# Crystals that contain phosphorus: calculated formation energy and volume per atom

The formation energy and volume per atom of 19 crystals that contain phosphorus were obtained from AM05 calculations performed with VASP and are collected in the table. The column for the mean atomic mass is given by the formula and does not depend on the calculations.

<table>
<tr><th>crystal</th><th>structure</th><th>mean atomic mass (u)</th><th>formation energy (eV/atom)</th><th>volume per atom (Å³)</th></tr>
<tr><td>Nb2PC</td><td>P6_3/mmc</td><td>57</td><td>-0.832</td><td>13.397</td></tr>
<tr><td>NbP</td><td>NiAs type</td><td>62</td><td>-1.050</td><td>15.387</td></tr>
<tr><td>In2AsP</td><td>P-4m2</td><td>84</td><td>-0.208</td><td>26.908</td></tr>
<tr><td>Ga3Sb2P</td><td>Imm2</td><td>81</td><td>-0.187</td><td>25.537</td></tr>
<tr><td>NbAlPC</td><td>P3m1</td><td>41</td><td>-0.056</td><td>15.796</td></tr>
<tr><td>ZrRuP</td><td>P-62m</td><td>74</td><td>-1.203</td><td>14.840</td></tr>
<tr><td>NbPSe4</td><td>Cmmm</td><td>73</td><td>-0.179</td><td>22.590</td></tr>
<tr><td>TaRe2WP4</td><td>Amm2</td><td>108</td><td>-0.467</td><td>14.211</td></tr>
<tr><td>NbP</td><td>I4_1md</td><td>62</td><td>-1.106</td><td>15.437</td></tr>
<tr><td>BaPbPBr</td><td>Pmm2</td><td>114</td><td>-0.777</td><td>44.398</td></tr>
<tr><td>Ga2In4As3P3</td><td>P3m1</td><td>76</td><td>-0.231</td><td>25.072</td></tr>
<tr><td>AlP2</td><td>P6/mmm</td><td>30</td><td>0.279</td><td>14.776</td></tr>
<tr><td>TaCr2WP4</td><td>Amm2</td><td>74</td><td>-0.628</td><td>13.344</td></tr>
<tr><td>NbP</td><td>P6_3/mmc</td><td>62</td><td>-0.570</td><td>18.783</td></tr>
<tr><td>Nb2AsP</td><td>Cm</td><td>73</td><td>-0.908</td><td>16.364</td></tr>
<tr><td>TaWMo2P4</td><td>Amm2</td><td>85</td><td>-0.753</td><td>14.370</td></tr>
<tr><td>AlGaPN</td><td>Pmm2</td><td>35</td><td>-0.461</td><td>15.071</td></tr>
<tr><td>CoNiP2</td><td>P4/mmm</td><td>45</td><td>-0.197</td><td>10.920</td></tr>
<tr><td>Sc2PC2</td><td>I4/mmm</td><td>29</td><td>-0.457</td><td>12.418</td></tr>
</table>

- The formation energy ranges from -1.203 eV/atom for ZrRuP to 0.279 eV/atom for AlP2.
- The mean atomic mass and the formation energy appear to be unrelated within this set.
- For ZrRuP and NbPSe4, the mean atomic mass is nearly identical (74 u and 73 u), but the formation energy differs markedly (-1.203 eV/atom and -0.179 eV/atom).
- For the 3 entries that contain aluminium, the formation energy averages -0.079 eV/atom. The remaining entries average -0.610 eV/atom.